Below you'll find the band gaps of 6 crystals that contain oxygen. Everything was calculated in SIESTA at the PBE level. The geometries come from an earlier relaxation with PBEsol. The mean atomic mass is fixed by the formula alone and isn't an output of the calculations.

| crystal | structure | mean atomic mass (u) | band gap (eV) |
|---|---|---|---|
| ZrHfO4 | Cmmm | 55.62 | 3.61 |
| BaCaZr2O6 | P4/mmm | 45.59 | 3.19 |
| CaRuO3 | Pnma | 37.83 | 0.00 |
| Sr4MgTi3O10 | I-4m2 | 37.69 | 0.00 |
| Mn2CdSiO6 | P-3m1 | 34.64 | 0.00 |
| CaSO4 | Pmn2_1 | 22.69 | 6.02 |

If you try to line up band gap against mean atomic mass here, no pattern really shows up.

With PBE, calculated band gaps usually come out below the measured ones.